### Density of states near the Fermi level, work function and net spin moment per atom for a set of films with (0001) faces

Below are the density of states near the Fermi level, work function and net spin moment per atom of 8 films with (0001) faces. All values come from PBE calculations run in SIESTA. The crystal structures used here had been relaxed beforehand with PBEsol.

```
crystal      crystal structure    film  DOS within 0.2 eV of the Fermi level (states/eV per atom)  work function (eV)  net moment per atom (μB)
V2O3(0001)                R-3c   4.7 Å                                                      0.621                2.66                       0.8
VAlO3(0001)                R-3  18.2 Å                                                      0.625                3.10                       0.4
CrSn2(0001)             P6_222  12.4 Å                                                      0.701                3.91                       1.0
Fe2O3(0001)               R-3c   8.8 Å                                                      0.778                3.61                       0.8
MnFe2(0001)              P-3m1   4.8 Å                                                      0.976                3.90                       1.5
Mn3Sn(0001)           P6_3/mmc   8.5 Å                                                      1.009                4.19                       1.7
Co(0001)              P6_3/mmc   9.9 Å                                                      1.029                4.90                       1.7
FeCo2(0001)              P-3m1   6.1 Å                                                      1.048                4.78                       2.0
```

Among these crystals, Co(0001) has the largest work function (4.90 eV) and V2O3(0001) the smallest (2.66 eV). Where the work function is larger, the density of states near the Fermi level is usually higher too. The trend does not hold for CrSn2(0001) and Fe2O3(0001). Although CrSn2(0001) has the larger work function (3.91 eV against 3.61 eV), its density of states near the Fermi level is lower: 0.701 states/eV per atom against 0.778 states/eV per atom.